### Distance to the site's neighbours, change in volume per atom and substitution energy for phosphorus-doped crystals

Listed: distance to the site's neighbours, change in volume per atom and substitution energy of 10 phosphorus-doped crystals. All values were calculated with SevenNet-l3i5 in SevenNet.

| crystal | crystal structure | defect | mean distance to neighbours (Å) | change in volume (%) | substitution energy (eV) |
|---|---|---|---|---|---|
| Si7C | R3 | P-doped, cell of 32 atoms | 1.830 | -0.4 | -0.24 |
| NaInSe2 | R-3m | P-doped, cell of 28 atoms | 2.856 | -0.4 | 1.54 |
| CoSbS | P2_13 | P-doped, cell of 48 atoms | 2.336 | -0.3 | 0.07 |
| HfTi4N5 | R-3m | P-doped, cell of 40 atoms | 2.307 | 2.3 | 2.80 |
| HfTa3C4 | Pm-3m | P-doped, cell of 32 atoms | 2.432 | 2.6 | 1.02 |
| BaSrTi2O6 | I4mm | P-doped, cell of 40 atoms | 2.206 | 3.8 | 6.50 |
| Nb2CN | Amm2 | P-doped, cell of 24 atoms | 2.445 | 3.9 | 0.20 |
| TiIrO4 | Pmmm | P-doped, cell of 24 atoms | 2.196 | 4.6 | 5.06 |
| ScAlO3 | R32 | P-doped, cell of 40 atoms | 2.306 | 4.8 | 8.09 |
| SiGeO4 | C222_1 | P-doped, cell of 24 atoms | 2.223 | 6.2 | 4.91 |

The highest substitution energy in the table is found for P-doped ScAlO3 (8.09 eV), the lowest for P-doped Si7C (-0.24 eV). As a rule, the substitution energy rises with the change in volume per atom in this table. P-doped Nb2CN and P-doped HfTi4N5 run against this. P-doped Nb2CN has the larger change in volume per atom (3.9 % against 2.3 %), but its substitution energy, 0.20 eV, is lower than the 2.80 eV of P-doped HfTi4N5. A mean substitution energy of 6.14 eV is found for the 4 crystals that contain oxygen, against 0.90 eV for the rest. Only neutral defects were considered, and atoms were taken as exchanged with the pure elements.